A table of band gaps for crystals that contain aluminium

For 14 crystals that contain aluminium, band gaps were computed with GPAW at the MS2 level and are collected below. Before the present calculations, each structure was relaxed with PBE. The formula alone determines the mean atomic mass listed in the table.

| crystal | structure | band gap (eV) | mean atomic mass (u) |
|---|---|---|---|
| LaAl4 | I4/mmm | 0.00 | 49 |
| AlNi4CuSe8 | F-43m | 0.00 | 68 |
| AlGaBiP | Ima2 | 0.00 | 84 |
| Al3InSbAs2P | Amm2 | 0.42 | 62 |
| AlGaInAs3 | Imm2 | 0.72 | 73 |
| AlB2SbP2 | P3m1 | 0.89 | 39 |
| AlGaAg2O4 | P-3m1 | 0.94 | 47 |
| InAlN2 | Pmn2_1 | 1.05 | 42 |
| Al3BAs2P2 | Pmm2 | 1.13 | 38 |
| AlGaInP3 | Imm2 | 1.85 | 51 |
| Al2GaInO6 | P-6m2 | 1.99 | 33 |
| Al2GaP3 | Cm | 2.09 | 36 |
| AlInO3 | R3c | 2.51 | 38 |
| AlGaF6 | R-3 | 6.12 | 26 |

Where the band gap is larger, the mean atomic mass is usually lower. For AlGaInP3 and AlB2SbP2, the trend is reversed: 1.85 eV against 0.89 eV in band gap, but 51 u against 39 u in mean atomic mass, so the mean atomic mass of AlGaInP3 is higher.

No conclusion on whether these crystals can be made follows from the calculations, and some have never been made.